Elastic constant C44, minimum optical phonon frequency, formation energy and bulk modulus for a set of crystals of space group P4/mmm

Each row of the table below is one of 10 crystals of space group P4/mmm. The columns give the elastic constant C44, minimum optical phonon frequency, formation energy and bulk modulus, which we calculated with PET-OMAD-S in UPET 0.3.1.

| crystal | C44 (GPa) | min. optical phonon at Γ (cm⁻¹) | formation energy (eV/atom) | bulk modulus (GPa) |
|---|---|---|---|---|
| KN3 | 0 | 92.40 | -0.2433 | 22.6 |
| LaAgPb5 | 6 | 33.48 | -0.1448 | 45.5 |
| CaTl2Sn | 19 | 50.47 | -0.3431 | 40.8 |
| MgCdTeSe | 23 | 23.45 | -0.6600 | 60.5 |
| MgHgS2 | 31 | 66.32 | -0.7453 | 76.8 |
| Ta2SiC | 46 | -109.73 | 0.0320 | 220.1 |
| Y6AlPbC2 | 63 | 73.72 | -0.5709 | 78.8 |
| Ti2Al5Mo | 91 | 139.39 | -0.3095 | 121.6 |
| HfTaCN | 101 | 131.48 | -1.2764 | 272.2 |
| TaIr | 126 | 132.00 | -0.5977 | 278.7 |

The highest bulk modulus in the table belonged to TaIr, with 278.7 GPa, and the lowest to KN3, with 22.6 GPa. The bulk modulus and the elastic constant C44 tended to move together. Crystals whose bulk modulus was higher mostly had an elastic constant C44 that was higher. Not all crystals followed this. Compared with CaTl2Sn, LaAgPb5 had a higher bulk modulus, 45.5 GPa against 40.8 GPa, and still a lower elastic constant C44, 6 GPa against 19 GPa. Among the crystals, 3 contain tantalum. Their mean bulk modulus was 257.0 GPa, while the others had a mean bulk modulus of 63.8 GPa.

In the table above, a negative phonon frequency stood for an imaginary frequency. Such a value showed that the structure was not stable in this form. It is worth keeping in mind that these calculations said nothing about whether every crystal here can be made. Some are known only on paper.